What follows is a set of 14 crystals that contain gallium, with the mean nearest-neighbour distance, band gap and estimated Vickers hardness of each worked out by calculation with PBEsol in the unnamed plane-wave code. PBEsol generally underestimates band gaps compared with measured values.

| crystal | structure | mean nearest-neighbour distance (Å) | band gap (eV) | estimated Vickers hardness (GPa) |
|---|---|---|---|---|
| Al7GaP8 | Pm | 2.364 | 1.65 | 6.8 |
| Al3Ga2InP6 | Pm | 2.370 | 1.35 | 6.8 |
| Al5GaAs3P3 | Cm | 2.390 | 1.30 | 6.5 |
| AlGa3As2P2 | Pm | 2.380 | 1.17 | 7.0 |
| Ga3InN4 | Cm | 1.967 | 0.98 | 13.1 |
| Ga2SbP | I-42d | 2.438 | 0.78 | 6.2 |
| Al2Ga3InAs6 | C222 | 2.469 | 0.64 | 5.8 |
| Ga3In2N5 | C2 | 1.991 | 0.64 | 12.1 |
| GaIn3P4 | Pm | 2.452 | 0.63 | 5.3 |
| Al2GaIn2B3P8 | Pm | 2.165 | 0.31 | 8.5 |
| Ga3SbAsP | Imm2 | 2.456 | 0.26 | 6.1 |
| GaInAs2 | R3m | 2.498 | 0.00 | 4.9 |
| Ga3In2Sb5 | I-4m2 | 2.693 | 0.00 | 3.8 |
| Ga3In3Sb5As | Cm | 2.615 | 0.00 | 3.8 |

If the table is split in two, the 4 crystals that contain antimony average 5.0 GPa in estimated Vickers hardness, while the remaining ones average 7.7 GPa. A higher estimated Vickers hardness tends to go with a smaller mean nearest-neighbour distance in this table. One pair that breaks the pattern is AlGa3As2P2 and Al7GaP8. Although AlGa3As2P2 has a higher estimated Vickers hardness (7.0 GPa, compared with 6.8 GPa for Al7GaP8), its mean nearest-neighbour distance is larger (2.380 Å, compared with 2.364 Å).